Here are 9 crystals that contain chlorine with their bulk modulus, formation energy and Young's modulus. The values come from PET-MAD-S 1.6+D3(BJ) calculations run in UPET 0.3.1.

```
crystal	bulk modulus (GPa)	formation energy (eV/atom)	Young's modulus (GPa)
Ti2BrN2Cl (Pmm2)	46	-1.8048	76
ZrHfBr4Cl4 (P2)	12	-1.9888	18
Ca3MgCl8 (C2/m)	20	-2.6335	29
Zr2Br7Cl (P1)	12	-1.8642	17
Zr2TiSnN4Cl4 (Fmm2)	47	-1.6003	68
MgCl2 (R-3m)	23	-2.2255	36
MgZnCl4 (P-4m2)	19	-1.7602	23
LaTeCl (P6_3mc)	46	-2.2634	48
ZrTiCl8 (P2)	13	-2.0167	20
```

The formation energy runs from -2.6335 eV/atom for Ca3MgCl8 up to -1.6003 eV/atom for Zr2TiSnN4Cl4. Sorting by bulk modulus tells little about formation energy. The two look unrelated in this set. 3 of the crystals contain titanium. Their formation energy averages -1.8073 eV/atom, while the others come to -2.1226 eV/atom.